**Crystals of space group P-3m1: density and mean nearest-neighbour distance**

The table gives density and mean nearest-neighbour distance of 10 crystals of space group P-3m1. These are calculated values, obtained with MEAM in LAMMPS 22 Jul 2025. Mean atomic mass comes from the chemical formula, not from the calculations.

| crystal | density (g/cm³) | mean atomic mass (u) | mean nearest-neighbour distance (Å) |
|---|---|---|---|
| MgAl2 | 2.32 | 26.1 | 2.8954 |
| Al2Ni | 4.43 | 37.6 | 2.5297 |
| Al3CoNi2 | 5.95 | 42.9 | 2.4598 |
| Fe3Co2Ni | 8.18 | 57.3 | 2.4661 |
| MnFe2Ni9 | 8.54 | 57.9 | 2.4951 |
| Co2Cu | 8.82 | 60.5 | 2.4952 |
| CoCu2 | 8.84 | 62.0 | 2.5284 |
| CoPd | 10.53 | 82.7 | 2.5407 |
| Cu5Pt | 11.25 | 85.5 | 2.5590 |
| Al3Pt2 | 9.64 | 94.2 | 2.5820 |

- Sorting by mean atomic mass roughly sorts by density too. A higher mean atomic mass mostly means a higher density.
- Al3Pt2 and CoPd go against this. Al3Pt2 has the higher mean atomic mass (94.2 u against 82.7 u), yet its density is lower: 9.64 g/cm³ against 10.53 g/cm³.
- More room per atom explains the result. The volume per atom is 16.2 Å³ for Al3Pt2 and 13.0 Å³ for CoPd. With density equal to mean atomic mass over volume per atom, Al3Pt2 ends up less dense than CoPd despite its heavier atoms.
- The 4 crystals that contain aluminium have a mean density of 5.58 g/cm³. The others average 9.36 g/cm³.